Using LDA in GPAW, we calculated the work function and density of states near the Fermi level of 9 films that contain silver, which the table below summarizes. Structural relaxation had been carried out with r2SCAN before the present calculations.

```
crystal          crystal structure   film  work function (eV)  DOS within 0.2 eV of the Fermi level (states/eV per atom)
Ag2O(11-20)              CdI2 type  7.7 Å               5.517                                                       0.83
AgAu(11-20)                WC type  8.6 Å               4.986                                                       0.36
Ag2F(11-20)              CdI2 type  4.4 Å               4.810                                                       0.26
Ag5Au4(100)                 I4/mmm  8.6 Å               4.788                                                       0.30
Al3Cu2Ag(110)                 P2/m  9.5 Å               4.518                                                       0.25
Ti2Ag2SiGe(100)             Pmn2_1  7.6 Å               4.507                                                       0.96
InAgSn(11-20)                 P3m1  6.9 Å               4.326                                                       0.34
BaAg2Ge2(100)               I4/mmm  9.1 Å               3.921                                                       0.43
LiAg(110)                CsCl type  6.7 Å               3.796                                                       0.30
```

The highest density of states near the Fermi level in the set belongs to Ti2Ag2SiGe(100), at 0.96 states/eV per atom, while Al3Cu2Ag(110) has the lowest density of states near the Fermi level, at 0.25 states/eV per atom. In this table, the work function and the density of states near the Fermi level vary largely independently of each other. Al3Cu2Ag(110) and Ti2Ag2SiGe(100) have nearly the same work function (4.518 eV and 4.507 eV) but clearly different values of the density of states near the Fermi level (0.25 states/eV per atom and 0.96 states/eV per atom).